## Calculated minimum direct gap, ionisation energy and electron affinity of films with (110) faces

The table below gives calculated values of the minimum direct gap, ionisation energy and electron affinity for 11 films with (110) faces. All calculations used r2SCAN+D3(BJ) as implemented in GPAW. Structural relaxation had been carried out beforehand with PBEsol.

| crystal | crystal structure | film | minimum direct gap (eV) | ionisation energy (eV) | electron affinity (eV) |
|---|---|---|---|---|---|
| NaCl(110) | rock salt | 11.9 Å | 5.18 | 6.58 | 1.40 |
| AlP(110) | zinc blende | 3.9 Å | 2.82 | 6.30 | 3.70 |
| Cd2SeS(110) | – | 9 Å, S at the surface | 1.81 | 6.10 | 4.29 |
| CdSe(110) | – | 9 Å, Se at the surface | 1.79 | 5.98 | 4.19 |
| BP(110) | zinc blende | 20.8 Å | 1.68 | 5.66 | 5.07 |
| CuCl(110) | zinc blende | 5.6 Å | 1.98 | 5.46 | 3.72 |
| CsBr(110) | CsCl type | 9.0 Å | 4.67 | 5.43 | 0.76 |
| SiC(110) | zinc blende | 6.2 Å, H-capped | 2.88 | 5.38 | 2.50 |
| HgTe(110) | zinc blende | 11.5 Å | 0.72 | 5.02 | 4.30 |
| LuAuSn(110) | half-Heusler | 4.6 Å | 0.37 | 3.89 | 3.61 |
| BaO(110) | rock salt | 11.7 Å | 2.19 | 2.74 | 0.73 |

A larger electron affinity mostly goes together with a smaller minimum direct gap. Exceptions do occur. Cd2SeS(110) has a larger electron affinity than LuAuSn(110) (4.29 eV against 3.61 eV), yet its minimum direct gap is larger (1.81 eV against 0.37 eV).